**Calculated minimum direct gaps for crystals that contain selenium**

Calculations with PBEsol0 in VASP gave the minimum direct gaps listed here. The table holds 14 crystals that contain selenium. These calculations start from structures relaxed with PBEsol. Unlike the other columns, the mean atomic mass is not computed. The formula gives it.

```
crystal	structure	minimum direct gap (eV)	mean atomic mass (u)
NaLiSe	P4/nmm	4.101	36
ScAgSeS	Cc	3.595	66
LaCuSeO	P4/nmm	3.355	74
AlAgSeS	Cc	3.228	61
Zn5TeSe2S2	I-4m2	2.753	68
LiCoSe2	R-3m	2.389	56
Zn2TeSe	P3m1	2.122	84
Pb2TeSe	P3m1	1.982	155
HgPb3Te3Se	R3m	1.928	160
Mg2Hg3Se5	Imm2	1.699	105
Cd2TeSe	P3m1	1.665	108
Zn2Hg2SeS3	P3m1	1.459	88
Cd5HgTe3Se3	Cm	1.349	115
HgCdSe2	P-4m2	1.215	118
```

Minimum direct gap and mean atomic mass tend to move in opposite directions. Where the minimum direct gap is larger, the mean atomic mass is usually lower. Pb2TeSe and Zn2Hg2SeS3 are one exception. The minimum direct gap of Pb2TeSe is larger (1.982 eV against 1.459 eV). But its mean atomic mass is higher (155 u against 88 u). Group the crystals. 5 of them contain mercury, with a mean minimum direct gap of 1.530 eV. The others give a mean of 2.799 eV.